# Calculated values: minimum direct gaps of crystals of three elements

Below are 14 crystals of three elements with their minimum direct gaps. The values come from calculations with r2SCAN, run in VASP 6.6.1. The structures were not relaxed with the method used here. They were relaxed with PBEsol first. The mean atomic mass is fixed by the formula. It is not an output of the calculations.

```
crystal          structure  minimum direct gap (eV)  mean atomic mass (u)
CdTiO3                Imma                    2.449                  41.7
LaCuO2                R-3m                    2.748                  58.6
RbLuSe2               R-3m                    3.213                 104.6
Al3InN4               P3m1                    1.573                  31.5
CaZn2As2             P-3m1                    0.913                  64.1
LiNbO3              Pna2_1                    3.526                  29.6
SnSiO4                  Pc                    3.930                  35.1
SrZrO3    cubic perovskite                    4.212                  45.4
ZnSnO3                 R3c                    1.840                  46.4
SrSeO4               F-43m                    3.562                  38.4
Al3In2P5               R3m                    2.112                  46.5
Si14GePb             P-42m                    0.173                  42.1
BaIF                P4/nmm                    4.346                  94.4
CrIn6O12               R-3                    1.187                  49.1
```

Knowing the minimum direct gap of a crystal here says little about its mean atomic mass. Crystals that contain indium, 3 of them, have a mean minimum direct gap of 1.624 eV. The remaining ones have a mean of 2.810 eV.